For 18 crystals of space group Fddd I calculated the volume per atom and density with PBE, using VASP. The results are in the table below. I took the mean atomic mass straight from the formula, not from the calculations.

| crystal | volume per atom (Å³) | density (g/cm³) | mean atomic mass (u) |
|---|---|---|---|
| Rb | 93.6 | 1.52 | 85.5 |
| Sr2P | 40.7 | 2.80 | 68.7 |
| As | 25.2 | 4.94 | 74.9 |
| LiSb2 | 24.7 | 5.60 | 83.5 |
| Zr | 23.0 | 6.59 | 91.2 |
| NbSn2 | 22.8 | 8.02 | 110.1 |
| P | 22.6 | 2.27 | 31.0 |
| Nb2Br | 19.8 | 7.42 | 88.6 |
| Ho2O | 19.7 | 9.72 | 115.3 |
| Si | 18.5 | 2.52 | 28.1 |
| TaSi2 | 14.7 | 8.92 | 79.0 |
| TiSi2 | 14.2 | 4.07 | 34.7 |
| Li2Rh | 13.1 | 4.94 | 38.9 |
| VSi2 | 12.8 | 4.64 | 35.7 |
| Ni | 11.0 | 8.86 | 58.7 |
| TiC2 | 8.9 | 4.45 | 24.0 |
| BN | 7.6 | 2.71 | 12.4 |
| LiH2 | 6.8 | 0.73 | 3.0 |

As a rule, the larger the volume per atom, the higher the mean atomic mass, although the trend is not strict. One exception is Sr2P: its volume per atom is larger than that of Ho2O (40.7 Å³ against 19.7 Å³), yet its mean atomic mass is lower (68.7 u against 115.3 u). A further case is Si compared with Ni. Its volume per atom is larger (18.5 Å³ versus 11.0 Å³), and still the mean atomic mass comes out lower for Si, at 28.1 u against 58.7 u for Ni. NbSn2 and P have nearly the same volume per atom (22.8 Å³ and 22.6 Å³), but clearly different mean atomic masses (110.1 u and 31.0 u). PBE usually gives volumes slightly larger than measured, and so densities slightly too low.